**Band gaps for crystals of space group Pmm2 that contain oxygen**

For 11 crystals of space group Pmm2 that contain oxygen I ran PBE calculations in Quantum ESPRESSO. The table gives the resulting band gaps. The mean atomic mass column comes straight from the formula.

```json
[
  {"crystal": "SrCaTi2O6", "mean atomic mass (u)": 31.94, "band gap (eV)": 2.07},
  {"crystal": "KTi2BiO6", "mean atomic mass (u)": 43.98, "band gap (eV)": 2.66},
  {"crystal": "Na5In3O4", "mean atomic mass (u)": 43.62, "band gap (eV)": 0.00},
  {"crystal": "KZr2BiO6", "mean atomic mass (u)": 52.65, "band gap (eV)": 3.30},
  {"crystal": "AuSn2SbO6", "mean atomic mass (u)": 65.21, "band gap (eV)": 0.46},
  {"crystal": "Cd2CuSnO4", "mean atomic mass (u)": 58.88, "band gap (eV)": 0.00},
  {"crystal": "YTlSeO", "mean atomic mass (u)": 97.06, "band gap (eV)": 0.52},
  {"crystal": "Zr2SO3", "mean atomic mass (u)": 43.75, "band gap (eV)": 1.84},
  {"crystal": "ZrTiSi2O8", "mean atomic mass (u)": 26.94, "band gap (eV)": 3.53},
  {"crystal": "Li2TiTeO6", "mean atomic mass (u)": 28.53, "band gap (eV)": 0.00},
  {"crystal": "KHf2BiO6", "mean atomic mass (u)": 70.11, "band gap (eV)": 3.20}
]
```

The band gap and the mean atomic mass show no clear connection here.